The density and volume per atom of 8 elemental crystals were calculated with revPBE, using VASP 6.6.1, and are collected in the table.

```
crystal  structure  density (g/cm³)  volume per atom (Å³)
C              hcp              2.8                   7.0
Mg             hcp              1.7                  23.5
Pd        I4_1/amd             10.3                  17.2
Mn           I-43m              8.1                  11.3
Ga          P2_1/m              5.8                  19.8
Rb             hcp              1.4                  99.8
Ca             bcc              1.5                  44.1
Cs             P-1              1.8                 122.5
```

Crystals with a larger volume per atom mostly have a lower density. The tendency does not hold for Pd and C. Although Pd has the larger volume per atom of the two (17.2 Å³, 7.0 Å³), its density of 10.3 g/cm³ is higher than the 2.8 g/cm³ of C. Why is Pd denser than C when its atoms have more room? Its atoms are heavier on average, 106 u compared with 12 u.